Results for crystals of space group P-6m2: net spin moments per atom

The table below lists the net spin moments per atom I have calculated so far for 7 crystals of space group P-6m2, using LDA in Quantum ESPRESSO. The mean atomic mass in the table is not a calculated result. It follows directly from the formula of each crystal.

| crystal | mean atomic mass (u) | net moment per atom (μB) |
|---|---|---|
| MnNi3B2C2 | 35 | 0.04 |
| NbVC2 | 42 | 0.00 |
| TiMnIn2O6 | 43 | 0.35 |
| In2CuGeO6 | 46 | 0.11 |
| MnPd3B2C2 | 52 | 0.19 |
| Cr2Co2SiGe | 54 | 0.42 |
| Co2IBr3 | 81 | 0.45 |

I see a general tendency for a higher mean atomic mass to go with a larger net spin moment per atom. The trend fails for NbVC2 and MnNi3B2C2. NbVC2 leads in mean atomic mass, 42 u to 35 u, and yet its net spin moment per atom of 0.00 μB is smaller than the 0.04 μB of MnNi3B2C2. I find the largest net spin moment per atom for Co2IBr3, at 0.45 μB, and the smallest net spin moment per atom for NbVC2, at 0.00 μB.